Films with (001) faces that contain oxygen: calculated minimum direct gap, ionisation energy and electron affinity

The table below gives the minimum direct gap, ionisation energy and electron affinity for 11 films with (001) faces that contain oxygen, all of them calculated with SCAN in VASP. Before these calculations, I had relaxed all structures with PBEsol.

```
crystal        crystal structure                    film  minimum direct gap (eV)  ionisation energy (eV)  electron affinity (eV)
ZrGeO4(001)               I4_1/a                  10.5 Å                     4.45                    7.91                   3.507
MgO(001)               rock salt                  10.5 Å                     4.22                    5.50                   1.276
YNbO4(001)                  P2/c                   7.9 Å                     4.12                    7.52                   3.545
Zn2Te3O8(001)               C2/c                  17.3 Å                     3.65                    6.13                   2.478
Al2O3(001)                  C2/m                  10.9 Å                     3.42                    6.92                   3.500
TaAlO4(001)                    –  10 Å, O at the surface                     3.41                    7.13                   3.726
LuVO4(001)                I4_1/a                  11.0 Å                     2.85                    7.76                   4.910
TiO2(001)                   Pnma                   4.5 Å                     2.53                    6.69                   4.157
Ti3SO5(001)                    –  14 Å, S at the surface                     2.53                    7.49                   5.185
Zr3S2O4(001)                   –   8 Å, S at the surface                     2.01                    7.01                   5.185
SnO2(001)                 rutile                   8.0 Å                     1.00                    6.82                   5.829
```

Of the crystals in the table, SnO2(001) has the largest electron affinity, 5.829 eV, and MgO(001) has the smallest, 1.276 eV. Crystals with a larger electron affinity tend to have a smaller minimum direct gap, although the trend is not strict. The trend breaks down for ZrGeO4(001) relative to Zn2Te3O8(001). Its electron affinity is larger, at 3.507 eV against 2.478 eV, but its minimum direct gap is larger, at 4.45 eV against 3.65 eV.